Maximum shift of a host atom, defect formation energy and outward shift of the neighbours across tin vacancies

Table entries give the maximum shift of a host atom, defect formation energy and outward shift of the neighbours for 12 tin vacancies. These values come from r2SCAN+D3(BJ) calculations carried out in VASP.

| crystal | crystal structure | defect | max. shift of a host atom (Å) | defect formation energy (eV) | mean outward shift of neighbours (Å) |
|---|---|---|---|---|---|
| GeSnSe3S | P3m1 | Sn vacancy, cell of 23 atoms | 1.038 | 3.031 | −0.033 |
| SnSeS | P6_3mc | Sn vacancy, cell of 23 atoms | 1.083 | 3.232 | −0.015 |
| PtSnSe3S | P3m1 | Sn vacancy, cell of 23 atoms | 0.160 | 4.683 | −0.006 |
| Pt2SnSe6 | P-3m1 | Sn vacancy, cell of 35 atoms | 0.258 | 4.365 | −0.049 |
| Sn2TeSeS2 | P3m1 | Sn vacancy (next to 3 S and 3 Se), cell of 23 atoms | 1.720 | 3.175 | −0.031 |
| HfPtSnSe6 | P3m1 | Sn vacancy, cell of 35 atoms | 0.268 | 4.491 | −0.009 |
| PtSnS4 | P-3m1 | Sn vacancy, cell of 23 atoms | 1.014 | 3.683 | −0.010 |
| Sn4Se7S | Pm | Sn vacancy (site 1 of 4), cell of 23 atoms | 2.130 | 3.049 | −0.357 |
| GeSn3Se4S4 | P-3m1 | Sn vacancy (next to 3 S and 3 Se), cell of 35 atoms | 2.797 | 2.200 | −0.215 |
| BaSnF4 | P4/nmm | Sn vacancy, cell of 23 atoms | 2.194 | 2.190 | 0.132 |
| ZrSnSe4 | P2/m | Sn vacancy, cell of 23 atoms | 0.758 | 3.692 | −0.252 |
| GeSnS4 | P3m1 | Sn vacancy, cell of 23 atoms | 1.184 | 3.785 | −0.245 |

- In general, the maximum shift of a host atom falls as the defect formation energy rises, though not in every case.
- The Sn vacancy in Sn2TeSeS2 and the Sn vacancy in GeSnSe3S run against this tendency. The Sn vacancy in Sn2TeSeS2 has the higher defect formation energy (3.175 eV against 3.031 eV), yet its maximum shift of a host atom is larger (1.720 Å against 1.038 Å).
- Averaged over the 4 crystals that contain platinum, the defect formation energy is 4.306 eV. The remaining crystals average 3.044 eV.

The defects are neutral. Their energies refer to atoms exchanged with the pure elements.